### Computed electron affinity, ionisation energy and band gap for a set of films with (111) faces

The entries of the following table give the electron affinity, ionisation energy and band gap of 13 films with (111) faces, as computed with r2SCAN in VASP. The geometries were taken from an earlier relaxation with PBE.

```
crystal	crystal structure	film	electron affinity (eV)	ionisation energy (eV)	band gap (eV)
Ca2HF3(111)	–	13 Å, H at the surface	1.2	6.27	5.1
Mg2Pb(111)	antifluorite	8.0 Å	3.1	3.63	0.5
SrH2(111)	–	10 Å, H at the surface	2.4	4.38	2.0
K2PdCl6(111)	Fm-3m	11.5 Å	5.7	7.20	1.5
Cs2SnI6(111)	Fm-3m	20.9 Å	5.4	5.98	0.6
Rb2TeCl6(111)	Fm-3m	18.3 Å	3.5	6.39	2.9
Si(111)	diamond	15.8 Å, H-capped	3.8	4.90	1.1
Si3H(111)	–	10 Å, H-capped, H at the surface	3.6	4.99	1.4
Sr3Cl2F4(111)	–	10 Å, Cl at the surface	3.1	8.99	5.9
Cs2TeCl6(111)	Fm-3m	6.2 Å	3.2	6.30	3.1
Rb2SnBr6(111)	Fm-3m	19.1 Å	4.9	6.71	1.8
Ca2BrF3(111)	–	13 Å, Br at the surface	3.2	7.91	4.7
BaF2(111)	fluorite	14.5 Å	0.7	7.60	6.9
```

- The band gap and the ionisation energy broadly rise together. Where the band gap is larger, the ionisation energy is usually higher too.
- A counterexample is provided by Ca2HF3(111), whose band gap of 5.1 eV is larger than the 1.5 eV of K2PdCl6(111), while its ionisation energy of 6.27 eV is lower than that of K2PdCl6(111), which is 7.20 eV.
- Another such case concerns SrH2(111) and Cs2SnI6(111). Of the two, SrH2(111) has the larger band gap, 2.0 eV as opposed to 0.6 eV. Even so, its ionisation energy is lower, with 4.38 eV for SrH2(111) and 5.98 eV for Cs2SnI6(111).
- Separating the table into the 4 crystals that contain fluorine and the rest gives mean values of the ionisation energy of 7.69 eV and 5.61 eV respectively.
- At 8.99 eV, the ionisation energy of Sr3Cl2F4(111) is highest among these crystals, and at 3.63 eV, that of Mg2Pb(111) is lowest.